**Minimum direct gap, electron affinity and ionisation energy for films that contain lithium**

Here are minimum direct gap, electron affinity and ionisation energy for 7 films that contain lithium. The calculations used LAK and were carried out in VASP. Before these calculations, all structures had been relaxed with PBE.

\begin{tabular}{lrrrrr}
\hline
crystal & crystal structure & film & minimum direct gap (eV) & electron affinity (eV) & ionisation energy (eV) \\
\hline
LiHF2(11-20) & R-3m & 9.1 Å & 8.17 & 1.12 & 9.3 \\
NaLiCl2(110) & – & 8 Å, Li at the surface & 5.26 & 2.06 & 7.3 \\
Na2LiF3(10-10) & P-3m1 & 11.0 Å & 5.92 & 1.29 & 7.2 \\
LiAlO2(001) & P4\_12\_12 & 6.3 Å & 4.36 & 2.33 & 6.7 \\
Li4AgCl5(100) & I4/mmm & 7.5 Å & 3.72 & 2.91 & 6.6 \\
LiSi2N3(110) & Cmc2\_1 & 13.8 Å & 4.50 & 1.48 & 5.8 \\
LiMgP(10-10) & P-62m & 11.3 Å & 1.30 & 2.80 & 4.0 \\
\hline
\end{tabular}

The electron affinity ranges from 1.12 eV for LiHF2(11-20) to 2.91 eV for Li4AgCl5(100). A larger minimum direct gap tends to go with a smaller electron affinity. NaLiCl2(110) and LiSi2N3(110) are one exception to this. The minimum direct gap of NaLiCl2(110) is larger (5.26 eV against 4.50 eV). Its electron affinity is larger (2.06 eV against 1.48 eV).